### Distance to the site's neighbours, density of states near the Fermi level and change in volume per atom computed for a set of chlorine-doped crystals

What follows are 10 chlorine-doped crystals with their distance to the site's neighbours, density of states near the Fermi level and change in volume per atom. Every value comes from our own PBEsol calculations in Quantum ESPRESSO.

```
crystal	crystal structure	defect	mean distance to neighbours (Å)	DOS within 0.4 eV of the Fermi level (states/eV per atom)	change in volume (%)
WC	WC type	Cl-doped, cell of 36 atoms	2.3029	0.14	1.957
NbN	WC type	Cl-doped, cell of 36 atoms	2.3346	0.14	2.334
Zr3TiC4	Pm-3m	Cl-doped, cell of 32 atoms	2.4502	0.23	2.423
ZrHfN2	Pmma	Cl-doped, cell of 32 atoms	2.4463	0.27	2.842
LiTiO2	R-3m	Cl-doped, cell of 28 atoms	2.2838	0.37	4.561
Hf2TiN3	Immm	Cl-doped, cell of 30 atoms	2.4460	0.40	3.110
Ti3CrN4	P4/mmm	Cl-doped, cell of 32 atoms	2.3599	0.41	4.165
VO2	P4_2/mnm	Cl-doped, cell of 24 atoms	2.3331	0.52	4.456
Nb2Cr2CN	P4mm	Cl-doped, cell of 24 atoms	2.3521	0.53	3.980
BaTi2As2O	P4/mmm	Cl-doped, cell of 24 atoms	2.3569	0.65	3.398
```

The 3 crystals that contain oxygen have a mean density of states near the Fermi level of 0.51 states/eV per atom. The others average 0.30 states/eV per atom. There is a rough trend in the table: a larger change in volume per atom mostly comes with a higher density of states near the Fermi level. An exception to watch for is Cl-doped LiTiO2. Its change in volume per atom of 4.561 % is above the 3.398 % of Cl-doped BaTi2As2O, and still its density of states near the Fermi level (0.37 states/eV per atom) is lower than that of Cl-doped BaTi2As2O (0.65 states/eV per atom).